**Computed volume per atom and density of states near the Fermi level for crystals of space group R3m**

For 8 crystals of space group R3m, the volume per atom and density of states near the Fermi level given below were calculated at the PBEsol level using VASP. The mean atomic mass requires no calculation beyond the formula and is given for reference.

| crystal | mean atomic mass (u) | volume per atom (Å³) | DOS within 0.2 eV of the Fermi level (states/eV per atom) |
|---|---|---|---|
| B5Sb2N3 | 34.0 | 10.343 | 0.2 |
| Si3Sn2Pb2C3 | 77.2 | 18.136 | 0.2 |
| ZrHfSiN | 78.0 | 14.985 | 0.4 |
| WMoSi | 102.6 | 14.805 | 1.0 |
| SiGePb2 | 128.8 | 30.586 | 0.1 |
| HfTi4C2N3 | 43.6 | 10.009 | 0.3 |
| Ti2NbVN4 | 37.0 | 9.398 | 0.5 |
| Li2Ga2CdSn | 64.1 | 20.510 | 0.4 |

The volume per atom ranges from 9.398 Å³ for Ti2NbVN4 to 30.586 Å³ for SiGePb2. In general, the mean atomic mass is higher where the volume per atom is larger, although the trend is not strict.

The tendency does not hold for Li2Ga2CdSn and WMoSi. Although Li2Ga2CdSn has a larger volume per atom (20.510 Å³, against 14.805 Å³ for WMoSi), its mean atomic mass of 64.1 u is lower than the 102.6 u of WMoSi. A mean volume per atom of 11.184 Å³ is found for the 4 entries that contain nitrogen, as against 21.009 Å³ for the others.